Elastic constant C44 and density in a set of crystals of space group P4mm

Here we have 21 crystals of space group P4mm, and for each of them the elastic constant C44 and density as calculated with SevenNet-l3i5. The calculations were run in SevenNet.

| crystal | C44 (GPa) | density (g/cm³) |
|---|---|---|
| CsRbClF | 1 | 3.180 |
| Ti2Ga2GeSn | 22 | 6.567 |
| CoNiCu2 | 102 | 8.979 |
| CuPtIrRu | 73 | 16.167 |
| ScNbFeRu | 38 | 7.868 |
| Co3Ni3Cu2 | 123 | 8.998 |
| CrInFeCu | 79 | 8.193 |
| Cu8Sb3As | 18 | 8.214 |
| TiAlCuPt | 61 | 9.395 |
| AlCoAgPt | 58 | 11.336 |
| HfTi2Pb3O9 | 21 | 8.130 |
| CsNbO3 | 22 | 4.799 |
| Sr2TiPbO6 | 33 | 5.803 |
| NiCuIrRu | 120 | 13.305 |
| MoTeO6 | 59 | 4.641 |
| AlCuIrRu | 106 | 11.769 |
| TiAlCoPt | 70 | 9.794 |
| Mn2Cu2AsP | 37 | 7.290 |
| Ba2CoNiTe4 | 8 | 6.355 |
| CaPd2AsP | 12 | 6.488 |
| ScTaFeRu | 45 | 10.253 |

The highest elastic constant C44 in the table belongs to Co3Ni3Cu2, at 123 GPa, and the lowest to CsRbClF, at 1 GPa. The density and the elastic constant C44 tend to move together. A higher density usually comes with a higher elastic constant C44, but not in every case. Cu8Sb3As does not fit this tendency: its density is higher than that of MoTeO6 (8.214 g/cm³ against 4.641 g/cm³), yet its elastic constant C44 is lower (18 GPa against 59 GPa).